**Distance to the site's neighbours and change in volume per atom of hafnium-doped crystals**

This table contains calculated values of distance to the site's neighbours and change in volume per atom for 8 hafnium-doped crystals. All calculations were done in UPET using PET-OMat-S.

```json
[
  {"crystal": "ScMnAsO", "crystal structure": "P4/nmm", "defect": "Hf-doped, cell of 32 atoms", "mean distance to neighbours (Å)": 2.10, "change in volume (%)": -1.180},
  {"crystal": "ZrNbO4", "crystal structure": "P-4m2", "defect": "Hf-doped, cell of 24 atoms", "mean distance to neighbours (Å)": 2.07, "change in volume (%)": -0.333},
  {"crystal": "Zr2BC", "crystal structure": "R-3m", "defect": "Hf-doped, cell of 28 atoms", "mean distance to neighbours (Å)": 2.39, "change in volume (%)": -0.289},
  {"crystal": "Zr3Ti2Si3", "crystal structure": "P6_3/mcm", "defect": "Hf-doped, cell of 32 atoms", "mean distance to neighbours (Å)": 3.13, "change in volume (%)": -0.244},
  {"crystal": "AlIn2P3", "crystal structure": "P3m1", "defect": "Hf-doped, cell of 24 atoms", "mean distance to neighbours (Å)": 2.51, "change in volume (%)": -0.097},
  {"crystal": "TaNb2P3", "crystal structure": "P-6m2", "defect": "Hf-doped, cell of 24 atoms", "mean distance to neighbours (Å)": 2.60, "change in volume (%)": 0.893},
  {"crystal": "ZrTiSi2", "crystal structure": "Pmn2_1", "defect": "Hf-doped, cell of 32 atoms", "mean distance to neighbours (Å)": 2.71, "change in volume (%)": 0.910},
  {"crystal": "Ti7NbSi8", "crystal structure": "Pmmm", "defect": "Hf-doped, cell of 32 atoms", "mean distance to neighbours (Å)": 2.88, "change in volume (%)": 1.906}
]
```

Hf-doped Zr3Ti2Si3 has the largest distance to the site's neighbours (3.13 Å) and Hf-doped ZrNbO4 the smallest (2.07 Å). Crystals with a larger distance to the site's neighbours mostly also have a larger change in volume per atom.

Hf-doped Zr3Ti2Si3 has a larger distance to the site's neighbours than Hf-doped TaNb2P3 (3.13 Å against 2.60 Å), but its change in volume per atom is smaller (−0.244 % against 0.893 %). For the 3 crystals that contain titanium, the mean distance to the site's neighbours is 2.91 Å. The rest have a mean of 2.33 Å.